This entry gives the calculated ionisation energy, minimum direct gap, surface energy and mean nearest-neighbour distance for 8 films that contain indium, obtained with PBEsol in VASP 6.6.1.

```
crystal           crystal structure   film  ionisation energy (eV)  minimum direct gap (eV)  surface energy (J/m²)  mean nearest-neighbour distance (Å)
InAlN2(010)                  Pmc2_1  5.8 Å                     5.3                      1.5                  1.518                                 1.92
LiInO2(11-20)                  R-3m  4.8 Å                     5.1                      1.4                  1.509                                 2.01
Al2GaIn2As5(010)                 Cm  8.3 Å                     5.1                      1.2                  0.642                                 2.48
Ga2In3As5(11-20)                R3m  4.2 Å                     5.2                      1.7                  0.459                                 2.48
In5As2P3(11-20)                 R3m  8.4 Å                     5.1                      1.1                  0.600                                 2.55
InAs(110)               zinc blende  6.5 Å                     4.9                      0.9                  0.584                                 2.63
In5SbAs4(100)                 I-4m2  8.8 Å                     4.7                      0.7                  0.505                                 2.64
InAlSb2(11-20)                 P3m1  6.7 Å                     5.0                      0.9                  0.480                                 2.70
```

At 1.7 eV, the minimum direct gap of Ga2In3As5(11-20) is the largest in the table. The smallest minimum direct gap belongs to In5SbAs4(100), with 0.7 eV. A larger minimum direct gap generally goes along with a higher ionisation energy in this table, although the trend is not strict. One exception involves Ga2In3As5(11-20) and InAlN2(010). The minimum direct gap of Ga2In3As5(11-20) (1.7 eV) exceeds that of InAlN2(010) (1.5 eV), while its ionisation energy (5.2 eV) is lower than that of InAlN2(010) (5.3 eV).